Density, volume per atom and maximum zone-centre phonon frequency without LO shift of selected crystals of space group Cmmm

The table lists the density, volume per atom and maximum zone-centre phonon frequency without LO shift of 7 crystals of space group Cmmm, calculated at the SevenNet-l3i5 level with SevenNet 0.13.0.

```
crystal	density (g/cm³)	volume per atom (Å³)	max. phonon at Γ, no LO shift (cm⁻¹)
Ta3Nb	14.377	18.357	174
NbV2W3	13.219	15.626	289
NbRu3O8	6.483	11.187	676
ZnCdH4	4.929	10.208	1311
Zr2TiSiO8	4.740	11.281	769
CuSbF4	4.659	15.523	371
MgZnSe2	3.871	26.557	286
```

The highest density in the table, 14.377 g/cm³, belongs to Ta3Nb, and the lowest, 3.871 g/cm³, to MgZnSe2. For the crystals listed, the maximum zone-centre phonon frequency without LO shift shows no evident dependence on the density. Crystals that contain niobium, 3 in number, show a mean density of 11.360 g/cm³, whereas the others show a mean of 4.550 g/cm³.